## Table of density and lattice parameter a for crystals with the zinc-blende structure that contain tantalum

Calculations with PBE in VASP give the density and lattice parameter a of the 8 crystals with the zinc-blende structure that contain tantalum shown in the table. Mean atomic masses derive from the formulas, not from the calculations.

\begin{tabular}{lrrr}
\hline
crystal & mean atomic mass (u) & density (g/cm³) & a (Å) \\
\hline
TaPb & 194 & 9.7 & 6.43 \\
TaSn & 150 & 7.9 & 6.31 \\
TaAl & 104 & 6.4 & 6.00 \\
TiTa & 114 & 7.5 & 5.87 \\
TaSi & 105 & 7.2 & 5.77 \\
TaF & 100 & 11.1 & 4.93 \\
TaN & 97 & 12.0 & 4.76 \\
TaH & 91 & 14.0 & 4.42 \\
\hline
\end{tabular}

Among these crystals the lattice parameter a is largest for TaPb (6.43 Å) and smallest for TaH (4.42 Å). A larger lattice parameter a tends to go with a higher mean atomic mass. The tendency does not hold for TaAl and TiTa: the lattice parameter a of TaAl is larger (6.00 Å against 5.87 Å), while its mean atomic mass is lower (104 u against 114 u).